### A table of minimum direct gap, lattice parameter a and minimum optical phonon frequency for crystals of space group R-3m that contain sulfur

The following table gives calculated values for the minimum direct gap, lattice parameter a and minimum optical phonon frequency of 6 crystals of space group R-3m that contain sulfur. The calculations were carried out in VASP with r2SCAN+rVV10.

```
crystal  minimum direct gap (eV)   a (Å)  min. optical phonon at Γ (cm⁻¹)
Bi2S3                        1.0  4.0166                             41.3
As2S3                        1.0  3.6074                            -35.9
InS                          1.2  3.8742                             47.8
GaS                          2.1  3.5888                             83.9
AlS                          2.8  3.5695                             92.3
BS                           3.4  3.0484                            211.0
```

When we compare minimum optical phonon frequency and minimum direct gap, we find that the two tend to rise together: a higher minimum optical phonon frequency mostly goes with a larger minimum direct gap. Of the crystals in the table, BS has the highest minimum optical phonon frequency, 211.0 cm⁻¹, and As2S3 has the lowest, -35.9 cm⁻¹. The series BS 211.0 cm⁻¹, AlS 92.3 cm⁻¹, GaS 83.9 cm⁻¹, InS 47.8 cm⁻¹ is instructive. Only one element changes, moving down a group of the periodic table, and the minimum optical phonon frequency falls at every step. Beginners should take care when reading the phonon frequencies in this table. A negative entry does not describe an ordinary vibration but stands for an imaginary frequency, which means that the structure is not stable in the form given.